### Silicon vacancies: outward shift of the neighbours, defect formation energy and maximum shift of a host atom

The table holds 10 silicon vacancies. It lists their outward shift of the neighbours, defect formation energy and maximum shift of a host atom. VASP was used to compute these with PBE.

```
crystal     crystal structure                                                                 defect  mean outward shift of neighbours (Å)  defect formation energy (eV)  max. shift of a host atom (Å)
ZrHfCu2Si4               P4mm                             Si vacancy (site 3 of 3), cell of 31 atoms                                 0.030                           2.2                           0.05
CoSi2                  I4/mmm  Si vacancy, −1.2% biaxial strain in the (001) plane, cell of 23 atoms                                -0.018                           2.4                           0.05
Hf2TiWSi8                C222        Si vacancy (next to 3 Hf, 9 Si, 1 Ti and 1 W), cell of 23 atoms                                -0.031                           1.9                           0.13
W3MoSi8                  Immm                             Si vacancy (site 3 of 3), cell of 35 atoms                                -0.034                           2.5                           0.14
SiO2                 P4_2/mnm  Si vacancy, +1.2% biaxial strain in the (001) plane, cell of 23 atoms                                 0.124                          13.4                           0.16
ZrTaNb2Si8               C222             Si vacancy (next to 3 Nb, 9 Si and 2 Zr), cell of 35 atoms                                -0.031                           1.8                           0.16
Si5GeN8                    Pm                             Si vacancy (site 1 of 5), cell of 27 atoms                                 0.131                          11.2                           0.19
Si2Ge                    C2/m                   Si vacancy (next to 2 Ge and 2 Si), cell of 35 atoms                                -0.180                           3.0                           0.22
Si2GeN4                   R3m                             Si vacancy (4-fold site), cell of 27 atoms                                 0.231                           9.3                           0.27
ZrTiPt2Si4                 Pm                             Si vacancy (site 1 of 4), cell of 31 atoms                                -0.045                           0.3                           0.31
```

The mean maximum shift of a host atom is 0.23 Å for the 3 crystals that contain germanium. It is 0.14 Å for the others. The defect formation energy and the maximum shift of a host atom seem unrelated in this set. The defects are neutral. Their energies are for atoms exchanged with the pure elements.